The table covers 18 crystals of space group R-3m. Their net spin moments per atom were not measured but calculated, using PBEsol as implemented in VASP. No calculation was needed for the mean atomic mass, which followed from the formula.

| crystal | mean atomic mass (u) | net moment per atom (μB) |
|---|---|---|
| MnFe2CoNi12 | 58 | 1.12 |
| Mn4AgO8 | 35 | 0.85 |
| MgMnO2 | 28 | 1.25 |
| Co3Ru4 | 83 | 0.34 |
| YFe3 | 64 | 1.21 |
| FeNi3Ag2O8 | 41 | 0.02 |
| Ni | 59 | 0.63 |
| Co3Cu3O8 | 35 | 0.25 |
| CrMoN2 | 44 | 0.65 |
| NiIr4 | 166 | 0.01 |
| LiFe6Si4 | 41 | 0.81 |
| MnCo2Ni2 | 58 | 0.43 |
| Cs4MoPbCl12 | 70 | 0.10 |
| Mn2ZnNi4Si | 55 | 0.99 |
| Nb3Co4Ag | 78 | 0.23 |
| LiGdSe2 | 81 | 1.75 |
| NaTiO2 | 26 | 0.14 |
| CrTlS2 | 80 | 0.00 |

The net spin moment per atom and the mean atomic mass showed no clear relation in this table. Averaged over the 5 crystals that contain manganese, the net spin moment per atom was 0.93 μB. For the remaining crystals the mean was 0.47 μB. At the two ends of the range of net spin moment per atom stood LiGdSe2 with 1.75 μB and CrTlS2 with 0.00 μB.